### Comparing crystals of space group Fm-3m that contain tungsten by formation energy, product of resistivity and mean free path and Drude plasma energy

The table below lists the formation energy, product of resistivity and mean free path and Drude plasma energy of 11 crystals of space group Fm-3m that contain tungsten, all calculated with PBE in VASP.

| crystal | formation energy (eV/atom) | resistivity × mean free path (×10⁻¹⁶ Ω m²) | Drude plasma energy (eV) |
|---|---|---|---|
| Nb3W | −0.032 | 4.93 | 8.44 |
| WMo3 | −0.007 | 7.40 | 7.42 |
| K3W | 1.948 | 19.38 | 1.66 |
| AuW3 | 0.553 | 7.60 | 4.59 |
| KW3 | 1.765 | 9.20 | 5.23 |
| Au3W | 0.534 | 12.89 | 3.55 |
| NbW3 | −0.072 | 8.64 | 7.17 |
| InW3 | 0.597 | 10.75 | 4.54 |
| CrW3 | 0.061 | 9.11 | 5.53 |
| In3W | 0.917 | 10.90 | 5.07 |
| W3Mo | −0.005 | 8.38 | 7.22 |

A quick scan shows that the formation energy ranges from −0.072 eV/atom for NbW3 up to 1.948 eV/atom for K3W. One trend stands out: when the formation energy is higher, the Drude plasma energy is in most cases lower. Not every pair follows it. Compare KW3 and Au3W: the formation energy of KW3 is 1.765 eV/atom, that of Au3W is 0.534 eV/atom, but for the Drude plasma energy we find 5.23 eV for KW3 and 3.55 eV for Au3W, so the Drude plasma energy of KW3 is higher.